### Band gap and ionisation energy, computed for single layers

Here are 13 single layers, and for each one we've got the band gap and ionisation energy, computed with SCAN using VASP 6.6.1. Before any of this, the crystal structures were relaxed using PBE.

```
crystal   band gap (eV)  ionisation energy (eV)
FePTe3             0.45                    5.26
Ge2TeSe            1.04                    4.48
Pb4S3O             1.10                    4.06
PtSnSe4            1.14                    5.80
WMoTe4             1.17                    4.89
SnSeS              1.18                    6.50
GeSe               1.32                    4.74
Mo2SeS3            1.71                    5.98
Sc4Se3S3           1.87                    6.90
BiI3               2.77                    6.86
PbO                2.82                    4.75
BiBr3              3.23                    7.62
BiCl3              3.61                    8.16
```

The largest band gap in the table belongs to BiCl3, at 3.61 eV, and the smallest to FePTe3, at 0.45 eV. There's a general trend here: the higher the ionisation energy, the larger the band gap, more or less. It doesn't hold for SnSeS compared with PbO. Its ionisation energy is higher (6.50 eV against 4.75 eV), yet its band gap, at 1.18 eV, is smaller than that of PbO, at 2.82 eV. There's a further exception with GeSe and FePTe3. The ionisation energy of FePTe3 (5.26 eV) is higher than that of GeSe (4.74 eV), and yet the band gap of FePTe3, 0.45 eV, is smaller than that of GeSe, 1.32 eV. With ionisation energy at 4.74 eV and 4.75 eV, GeSe and PbO are practically twins there, but not in band gap, where they have 1.32 eV and 2.82 eV.